### Crystals that contain oxygen and their formation energy, volume per atom and net spin moment per atom outside the frozen 4f shells

The formation energy, volume per atom and net spin moment per atom outside the frozen 4f shells shown here for 9 crystals that contain oxygen were obtained by calculation, with PBE+U as the method and VASP as the program. The mean atomic mass in the table is taken from the formula rather than from the calculations.

```
crystal,mean atomic mass (u),formation energy (eV/atom),volume per atom (Å³),"net moment per atom, without frozen 4f (μB)"
LiTbMn6O8 (R3),38.97,-2.11,12.3,0.0
PrVO3 (Pnma),47.97,-3.21,12.5,0.0
DyCo3O6 (Cmmm),43.53,-1.89,11.2,0.0
SrPr2Ni2O7 (Cmcm),49.90,-2.54,12.6,0.2
Sm3CrNiO8 (P-1),53.06,-2.80,13.1,0.4
Pr2CrNiO6 (P2_1/c),48.85,-2.81,12.0,0.4
LiTmMnO4 (P4/nmm),42.11,-2.62,11.4,0.4
TbMnO3 (Pnma),52.37,-3.04,11.8,0.8
Eu2ErTaO6 (Fm-3m),74.81,-3.54,14.7,1.4
```

The volume per atom spans from 11.2 Å³ for DyCo3O6 up to 14.7 Å³ for Eu2ErTaO6. As a rule, though not a strict one, the crystals with a higher mean atomic mass are also those with a larger volume per atom. TbMnO3 does not fit this tendency: its mean atomic mass is higher than that of PrVO3 (52.37 u against 47.97 u), yet its volume per atom is smaller (11.8 Å³ against 12.5 Å³).